The table lists the mean nearest-neighbour distance and band gap of 7 crystals of space group Cmc2_1, calculated with rSCAN in VASP. The column of mean atomic mass is derived from the formula alone.

| crystal | mean nearest-neighbour distance (Å) | band gap (eV) | mean atomic mass (u) |
|---|---|---|---|
| TiSiO4 | 1.65 | 4.5 | 23 |
| Si5Sn | 2.38 | 0.5 | 43 |
| Ti2N2O | 1.85 | 2.4 | 28 |
| Ni3PtSi4 | 2.30 | 0.0 | 60 |
| MoP2 | 2.26 | 0.0 | 53 |
| Si5Ge | 2.35 | 0.6 | 36 |
| Al2O3 | 1.72 | 5.0 | 20 |

Of the crystals, 3 contain oxygen. Their mean band gap is 4.0 eV, against 0.3 eV for the others. Crystals with a larger band gap mostly have a lower mean atomic mass.